Band gaps of crystals that contain oxygen

In this experiment 13 crystals that contain oxygen were calculated with BLYP in SIESTA, and their band gaps are set out below. The structures used here come from an earlier relaxation carried out with r2SCAN. The mean atomic mass is fixed by the composition and is not an outcome of the calculations.

```
crystal,structure,mean atomic mass (u),band gap (eV)
LuYSc2O6,R32,45.0,3.64
CsRbK2Nb4O12,I4/mmm,43.0,1.40
Ti2TaNbO8,Pmmm,41.5,0.00
TaInO4,P2/c,60.0,3.58
WO3,P-42_1m,58.0,1.09
FeRuBi2O6,Cm,67.1,0.00
LaAlO3,cubic perovskite,42.8,3.68
VCoO4,Cmmm,29.0,0.00
TaVO5,Pnma,44.6,2.13
Ba2WMoO6,Fm-3m,65.0,0.00
LuVO4,I4_1/amd,48.3,2.95
VFeO4,Cmmm,28.5,0.00
Nb2SbAsO10,Pm,38.7,0.00
```

Similar values of mean atomic mass need not imply similar values of band gap: LuYSc2O6 and TaVO5 have 45.0 u and 44.6 u, but 3.64 eV and 2.13 eV. No clear relation between the mean atomic mass and the band gap appears in this table.